### Survey of crystals that contain tellurium with respect to effective electron mass and effective hole mass

Calculations with PBE+U in VASP were carried out for 8 crystals that contain tellurium. The table gives the resulting effective electron mass and effective hole mass. Prior to these calculations, all structures were relaxed with PBEsol. Unlike the other columns, the mean atomic mass is derived from the formula alone and was not calculated.

| crystal | structure | electron mass (mₑ) | hole mass (mₑ) | mean atomic mass (u) |
|---|---|---|---|---|
| Zn4TeSe2S | Cm | 0.14 | 0.294 | 72 |
| Zn2TeSe | Cm | 0.11 | 0.253 | 84 |
| Zn2Cd2TeSe3 | Pm | 0.09 | 0.235 | 90 |
| FeCu2SiTe4 | Fmm2 | 0.46 | 0.257 | 90 |
| MnCdTeSe | R3m | 0.09 | 0.188 | 93 |
| MgZn2CdTe4 | P3m1 | 0.12 | 0.308 | 97 |
| Mn2ZnCdTe4 | Cm | 0.10 | 0.212 | 100 |
| Zn2Pb2TeSe3 | Pm | 0.23 | 0.631 | 114 |

At the two ends of the range in effective hole mass are MnCdTeSe, with 0.188 mₑ, and Zn2Pb2TeSe3, with 0.631 mₑ. In general, the effective electron mass is larger where the effective hole mass is larger, with some exceptions. Not every pair follows the trend, however. MgZn2CdTe4 has a larger effective hole mass than FeCu2SiTe4, with 0.308 mₑ compared with 0.257 mₑ, but its effective electron mass of 0.12 mₑ is smaller than the 0.46 mₑ of FeCu2SiTe4. Averaged over the 4 crystals that contain cadmium, the effective hole mass is 0.236 mₑ. For the others, the average is 0.359 mₑ.